**Table of ionisation energy and band gap for films with (10-10) faces**

Calculations with HSE06 in VASP 6.6.1 gave the ionisation energy and band gap shown here for 17 films with (10-10) faces. The crystal structures were relaxed beforehand with PBE.

```json
[
  {"crystal": "MgTe(10-10)", "crystal structure": "–", "film": "7 Å, Te at the surface", "ionisation energy (eV)": 6.12, "band gap (eV)": 2.195},
  {"crystal": "Na3ICl2(10-10)", "crystal structure": "P-3m1", "film": "11.0 Å", "ionisation energy (eV)": 6.44, "band gap (eV)": 4.112},
  {"crystal": "ScAl3O6(10-10)", "crystal structure": "P-3m1", "film": "10.9 Å", "ionisation energy (eV)": 7.30, "band gap (eV)": 4.653},
  {"crystal": "InSb(10-10)", "crystal structure": "wurtzite", "film": "8.1 Å", "ionisation energy (eV)": 4.98, "band gap (eV)": 1.253},
  {"crystal": "AlN(10-10)", "crystal structure": "wurtzite", "film": "5.4 Å", "ionisation energy (eV)": 6.48, "band gap (eV)": 3.703},
  {"crystal": "LiCl(10-10)", "crystal structure": "wurtzite", "film": "13.6 Å", "ionisation energy (eV)": 8.49, "band gap (eV)": 7.060},
  {"crystal": "Mg2TeS(10-10)", "crystal structure": "–", "film": "7 Å, S at the surface", "ionisation energy (eV)": 5.90, "band gap (eV)": 2.203},
  {"crystal": "NaS(10-10)", "crystal structure": "P-62m", "film": "4.4 Å", "ionisation energy (eV)": 4.17, "band gap (eV)": 2.293},
  {"crystal": "AlP(10-10)", "crystal structure": "wurtzite", "film": "10.1 Å", "ionisation energy (eV)": 6.17, "band gap (eV)": 2.572},
  {"crystal": "PbSnS2(10-10)", "crystal structure": "R-3m", "film": "7.3 Å", "ionisation energy (eV)": 5.40, "band gap (eV)": 1.325},
  {"crystal": "BN(10-10)", "crystal structure": "wurtzite", "film": "4.4 Å", "ionisation energy (eV)": 6.56, "band gap (eV)": 5.517},
  {"crystal": "GaSb(10-10)", "crystal structure": "wurtzite", "film": "15.2 Å", "ionisation energy (eV)": 4.82, "band gap (eV)": 1.039},
  {"crystal": "HgS(10-10)", "crystal structure": "P6_3mc", "film": "7.4 Å", "ionisation energy (eV)": 6.13, "band gap (eV)": 1.288},
  {"crystal": "CdS(10-10)", "crystal structure": "P6_3mc", "film": "7.3 Å", "ionisation energy (eV)": 6.43, "band gap (eV)": 2.346},
  {"crystal": "MgO(10-10)", "crystal structure": "P6_3/mmc", "film": "12.2 Å", "ionisation energy (eV)": 6.38, "band gap (eV)": 4.491},
  {"crystal": "InAs(10-10)", "crystal structure": "wurtzite", "film": "11.3 Å", "ionisation energy (eV)": 5.24, "band gap (eV)": 1.107},
  {"crystal": "CdZnS2(10-10)", "crystal structure": "P6_3mc", "film": "6.9 Å", "ionisation energy (eV)": 6.41, "band gap (eV)": 2.511}
]
```

The ionisation energy is highest for LiCl(10-10) (8.49 eV) and lowest for NaS(10-10) (4.17 eV). Crystals with a higher ionisation energy tend to have a larger band gap. Against the trend, HgS(10-10), although its ionisation energy (6.13 eV) is higher than that of NaS(10-10) (4.17 eV), has a band gap of 1.288 eV, which is smaller than the 2.293 eV of NaS(10-10).